For 8 bismuth-doped crystals, the change in volume per atom, distance to the site's neighbours and substitution energy were computed with PBEsol in the unnamed code. The table shows them.

| crystal | crystal structure | defect | change in volume (%) | mean distance to neighbours (Å) | substitution energy (eV) |
|---|---|---|---|---|---|
| MgSe | rock salt | Bi-doped, cell of 54 atoms | 1.470 | 2.87 | 3.8 |
| WSiGe | Cm | Bi-doped, cell of 36 atoms | 2.723 | 2.79 | 3.6 |
| TaAs | I4_1md | Bi-doped, cell of 36 atoms | 1.607 | 2.74 | 2.9 |
| NiSi2 | fluorite | Bi-doped, cell of 24 atoms | 5.914 | 2.52 | 2.9 |
| CuAgHgSnS4 | I-4 | Bi-doped, cell of 32 atoms | 1.361 | 2.63 | 1.2 |
| Pb5TeSeS3 | R3m | Bi-doped, cell of 40 atoms | -0.074 | 2.87 | 0.8 |
| La2Sb | I4/mmm | Bi-doped, cell of 30 atoms | 0.441 | 3.38 | 0.5 |
| Ca3GeO | Imma | Bi-doped, cell of 30 atoms | 1.153 | 3.38 | -0.1 |

The substitution energy is highest for Bi-doped MgSe (3.8 eV) and lowest for Bi-doped Ca3GeO (-0.1 eV). Crystals with a larger change in volume per atom mostly have a higher substitution energy as well, though not without exceptions. Bi-doped NiSi2 and Bi-doped MgSe go against this. The change in volume per atom of Bi-doped NiSi2 is larger (5.914 % against 1.470 %), but its substitution energy is lower (2.9 eV against 3.8 eV). The defects are neutral, and their energies are for atoms exchanged with the pure elements.